Using the unnamed code at the HSE03 level, we obtain the gap between filled and empty levels and maximum atomic spin moment for 11 point defects in crystals that contain titanium. The table below summarizes them. We take the crystal structures from relaxations carried out beforehand with PBEsol.

| crystal | crystal structure | defect | gap between filled and empty levels (eV) | max. spin moment of an atom (μB) |
|---|---|---|---|---|
| Ba2ZrTiO6 | P4mm | As-doped, cell of 40 atoms | 0.000 | 0.3 |
| BaSrTi2O6 | Cm | K-doped, cell of 40 atoms | 0.000 | 0.1 |
| Sr2TiGeO6 | Fm-3m | P-doped, cell of 40 atoms | 0.000 | 0.3 |
| TiSiC2 | R3m | In-doped, cell of 28 atoms | 0.000 | 0.1 |
| Hf2TiO6 | C222 | 25% Ag | 0.375 | 0.3 |
| MgHfTiO5 | Amm2 | Ta-doped, cell of 48 atoms | 0.516 | 0.5 |
| SrTiO3 | Amm2 | Bi-doped, cell of 30 atoms | 0.688 | 0.1 |
| TiSiO4 | P2 | Cl-doped, cell of 36 atoms | 0.893 | 0.3 |
| ZrHfTi2O8 | Pm | La-doped, cell of 48 atoms | 1.284 | 0.7 |
| HfTi3O8 | C222 | Ti vacancy (site 2 of 2), cell of 35 atoms | 1.352 | 0.8 |
| TiO2 | Imma | 12.5% N, +3% biaxial strain in the (100) plane | 1.498 | 0.6 |

A mean gap between filled and empty levels of 0.229 eV characterizes the 3 crystals that contain strontium, compared with 0.740 eV for the others. A larger maximum atomic spin moment tends to go with a larger gap between filled and empty levels in this table.

Compare As-doped Ba2ZrTiO6 with Bi-doped SrTiO3. The maximum atomic spin moment of As-doped Ba2ZrTiO6 is larger (0.3 μB against 0.1 μB), while its gap between filled and empty levels is smaller (0.000 eV against 0.688 eV). A comparison of Ta-doped MgHfTiO5 with Cl-doped TiSiO4 gives one more exception. The maximum atomic spin moment is larger for Ta-doped MgHfTiO5 (0.5 μB) than for Cl-doped TiSiO4 (0.3 μB), but the gap between filled and empty levels is smaller for Ta-doped MgHfTiO5 (0.516 eV) than for Cl-doped TiSiO4 (0.893 eV).